**Table of density, Young's modulus and Debye temperature for crystals that contain arsenic**

The table lists the density, Young's modulus and Debye temperature of 14 crystals that contain arsenic, calculated with PET-OMat-S in UPET 0.3.1. The column of mean atomic mass derives from composition alone.

```
crystal         structure  mean atomic mass (u)  density (g/cm³)  Young's modulus (GPa)  elastic Debye temperature (K)
Cs3K9In2As6            Pm                  71.5             3.25                  13.91                          128.2
AlIn2AsP2            P3m1                  65.6             4.28                  80.69                          307.2
Al3Ga2As3N2            Cm                  47.3             4.41                 129.24                          433.5
VZn2AsO7             C2/m                  33.5             4.44                  83.63                          378.5
Zn3Ga3SbAs2S3          Cm                  64.4             4.62                  84.55                          313.3
Al2In2SbAs3          Fmm2                  78.8             4.68                  72.77                          270.3
Al2CuAsTe2          I-4m2                  74.6             4.69                  72.05                          272.4
Ga4Ag2As2SeS3          C2                  68.3             4.85                  65.45                          264.5
GaIn5As3P3           P31m                  80.1             4.93                  74.09                          268.6
Ag2As2PBr          Pmn2_1                  79.4             5.10                  22.58                          143.4
Ga3SbAs2             Imm2                  80.1             5.16                  86.17                          290.7
Al3Ga3Bi2SbAs3         Cm                  87.9             5.26                  72.38                          255.9
Fe3NiSb3As5            Pm                  80.5             7.61                 139.87                          343.4
NiRhBiAs             P3m1                 111.4            10.19                  62.19                          188.9
```

The highest Young's modulus in the table belongs to Fe3NiSb3As5 (139.87 GPa), the lowest to Cs3K9In2As6 (13.91 GPa). Crystals with a higher Debye temperature tend to have a higher Young's modulus as well. VZn2AsO7 and Ga3SbAs2 depart from this. VZn2AsO7 has the higher Debye temperature (378.5 K against 290.7 K), yet its Young's modulus is lower (83.63 GPa against 86.17 GPa).